Degree of spin polarisation near the Fermi level and maximum atomic spin moment of crystals that contain oxygen

What follows is a table of degree of spin polarisation near the Fermi level and maximum atomic spin moment for 7 crystals that contain oxygen, computed with PBE in Quantum ESPRESSO.

```
crystal,structure,degree of spin polarisation (%),max. spin moment of an atom (μB)
MnFeBi2O6,P4/mmm,42,2.9
SrCaFe2O4,I4/mmm,70,2.7
Sr2Co2O5,P4/mmm,88,2.1
VCrO4,Cmmm,98,1.9
MgCrO3,cubic perovskite,96,1.5
Sr2HfRuO6,I4/m,99,1.1
La2AlRuO6,C2/m,94,0.6
```

Crystals with a larger maximum atomic spin moment mostly have a lower degree of spin polarisation near the Fermi level, though not in every case. Not every crystal follows the trend. For VCrO4 the maximum atomic spin moment is 1.9 μB, larger than the 0.6 μB of La2AlRuO6, and still its degree of spin polarisation near the Fermi level (98 %) is higher than that of La2AlRuO6 (94 %). MnFeBi2O6 has the largest maximum atomic spin moment here (2.9 μB), and La2AlRuO6 the smallest (0.6 μB).